**Overview of density of states near the Fermi level, defect formation energy and outward shift of the neighbours in selenium vacancies**

For 9 selenium vacancies, we calculated the density of states near the Fermi level, defect formation energy and outward shift of the neighbours with PBEsol in the unnamed plane-wave code, and the results are collected below.

| crystal | crystal structure | defect | DOS within 0.4 eV of the Fermi level (states/eV per atom) | defect formation energy (eV) | mean outward shift of neighbours (Å) |
|---|---|---|---|---|---|
| In4AgSbSe8 | R3m | Se vacancy (next to 3 In and 1 Sb), cell of 27 atoms | 0.12 | 1.1 | -0.09 |
| FeCu2Se2S | P3m1 | Se vacancy (site 2 of 4), cell of 35 atoms | 0.61 | 1.2 | -0.67 |
| LiAlNi4Se8 | F-43m | Se vacancy (next to 1 Al and 3 Ni), cell of 27 atoms | 0.62 | 1.5 | 0.58 |
| MgCd3Se4 | R-3m | Se vacancy (next to 6 Cd), cell of 31 atoms | 0.12 | 2.0 | 0.10 |
| NbWSe2S2 | – | Se vacancy (next to 2 Nb and 1 W), sheet, cell of 35 atoms | 0.42 | 2.5 | 0.14 |
| Nb3ReSe8 | – | Se vacancy (site 3 of 4), sheet, cell of 35 atoms | 0.40 | 2.5 | 0.16 |
| TaNb3Se8 | P2/m | Se vacancy (site 3 of 4), cell of 23 atoms | 0.69 | 3.3 | 0.23 |
| TiSe | Pnma | Se vacancy, cell of 31 atoms | 0.67 | 4.1 | -0.01 |
| Y4TeSe2 | R-3m | Se vacancy, cell of 27 atoms | 0.68 | 4.3 | -0.11 |

Broadly speaking, crystals whose defect formation energy is higher mostly have a higher density of states near the Fermi level too. This does not hold for the Se vacancy in Nb3ReSe8 and the Se vacancy in LiAlNi4Se8. The defect formation energy of the Se vacancy in Nb3ReSe8 is higher (2.5 eV against 1.5 eV), but its density of states near the Fermi level of 0.40 states/eV per atom is lower than the 0.62 states/eV per atom of the Se vacancy in LiAlNi4Se8.

The defects carry no charge, and atoms are exchanged with the pure elements when computing their energies.